## Data set of point defects in crystals that contain barium: substitution energy, change in volume per atom and distance to the site's neighbours

Here you will find 7 point defects in crystals that contain barium, each with its substitution energy, change in volume per atom and distance to the site's neighbours. None of these values are measured. They come from PBEsol calculations run in the unnamed plane-wave code.

```
crystal	crystal structure	defect	substitution energy (eV)	change in volume (%)	mean distance to neighbours (Å)
BaTiO3	Amm2	Gd-doped, cell of 40 atoms	2.4	4.57	2.197
Ba2CuO3	Immm	N-doped, cell of 30 atoms	4.1	0.35	1.970
Ba2NbGaO6	P4/mmm	N-doped, cell of 40 atoms	5.2	0.32	1.975
BaPtSi3	I4mm	Pd-doped, cell of 25 atoms	0.6	0.13	2.482
BaSn3S4	Pm	Al-doped, cell of 32 atoms	0.1	-1.04	2.308
BaMoO4	I4_1/a	Na-doped, cell of 24 atoms	5.8	-2.73	2.687
BaWO4	I4_1/a	Ca-doped, cell of 24 atoms	0.5	-5.48	2.574
```

The distance to the site's neighbours and the change in volume per atom mostly move in opposite directions: a larger distance to the site's neighbours usually comes with a smaller change in volume per atom. Gd-doped BaTiO3 and N-doped Ba2CuO3 are an example where the tendency fails: the distance to the site's neighbours of Gd-doped BaTiO3 is larger (2.197 Å against 1.970 Å), and still its change in volume per atom, 4.57 %, is larger than the 0.35 % found for N-doped Ba2CuO3. The largest distance to the site's neighbours here is that of Na-doped BaMoO4, 2.687 Å, and the smallest is that of N-doped Ba2CuO3, 1.970 Å.

Defect energies in this set are for neutral defects, with atoms exchanged with the pure elements.